**Crystals of space group Pnma: volume per atom and minimum direct gap**

The table lists volume per atom and minimum direct gap for 10 crystals of space group Pnma, calculated with r2SCAN+rVV10 in VASP.

| crystal | volume per atom (Å³) | minimum direct gap (eV) |
|---|---|---|
| Bi2Te3 | 35.2 | 0.8 |
| SnS | 24.7 | 1.3 |
| Bi2Se3 | 28.4 | 1.3 |
| MoS3 | 24.4 | 1.3 |
| Bi2S3 | 25.0 | 1.6 |
| HgO | 16.1 | 1.7 |
| SnI2 | 39.9 | 2.2 |
| Se2C | 28.7 | 2.4 |
| SnBr2 | 30.6 | 3.0 |
| SnCl2 | 25.9 | 3.6 |

Of all entries, SnCl2 has the largest minimum direct gap (3.6 eV) and Bi2Te3 the smallest (0.8 eV). Minimum direct gap and volume per atom are not clearly related in these data.